**Computed volume per atom, density of states near the Fermi level and density for a set of crystals of three elements**

For 9 crystals of three elements, the volume per atom, density of states near the Fermi level and density were calculated with LDA. The program used was VASP 6.6.1. The table below shows the results.

| crystal | structure | volume per atom (Å³) | DOS within 0.2 eV of the Fermi level (states/eV per atom) | density (g/cm³) |
|---|---|---|---|---|
| Ti3VC4 | I4/mmm | 9.41 | 0.3 | 5.4 |
| Zr2Ru3N5 | R-3m | 10.01 | 0.4 | 9.2 |
| TaNb2C3 | Immm | 10.85 | 0.3 | 10.3 |
| Al3SbN4 | P-43m | 12.01 | 0.3 | 4.5 |
| Ru2AsO | Pmm2 | 12.55 | 1.1 | 9.7 |
| InCu4Pd | F-43m | 12.91 | 0.3 | 10.2 |
| TiWSi4 | C2/m | 13.44 | 0.3 | 7.1 |
| In2Cu3Ag3 | Pmm2 | 15.27 | 0.3 | 10.1 |
| Mg4Sb2Se | P4/mmm | 25.76 | 0.4 | 3.9 |

Among these crystals, the volume per atom ranges from 9.41 Å³ for Ti3VC4 to 25.76 Å³ for Mg4Sb2Se. In this table, the density and the volume per atom show no clear relation. The rule used here is simple. Density equals mean atomic mass over volume per atom. If the mass is given in u and the volume in Å³, the factor 1.6605 converts the result to g/cm³.